# Calculated band gaps of crystals that contain magnesium

Using r2SCAN+rVV10 in VASP 6.6.1, I worked out the band gaps for 7 crystals that contain magnesium, and these calculated values make up the table below. All structures had first been relaxed with r2SCAN, and these relaxed structures were then used for the calculations. Unlike the other columns, the mean atomic mass comes straight from the formula rather than from the calculations.

| crystal | band gap (eV) | mean atomic mass (u) |
|---|---|---|
| Mg2SeS (P4/mmm) | 2.79 | 40 |
| MgSiN2 (R-3m) | 5.08 | 20 |
| Mg14ZnSb (P-6m2) | 0.00 | 33 |
| MgCdGe2O4 (Pm) | 1.36 | 43 |
| La2MgInAg4 (P4/mmm) | 0.00 | 106 |
| Mg2ZnO3 (P-6m2) | 2.40 | 27 |
| MgMn6Ge3Sn3 (P-6m2) | 0.00 | 71 |

The data suggest that the mean atomic mass tends to decrease as the band gap increases, even if not every crystal follows this. One exception concerns MgCdGe2O4 and Mg14ZnSb. The band gap is larger for MgCdGe2O4 (1.36 eV) than for Mg14ZnSb (0.00 eV), while the mean atomic mass of MgCdGe2O4, at 43 u, is higher than that of Mg14ZnSb, at 33 u.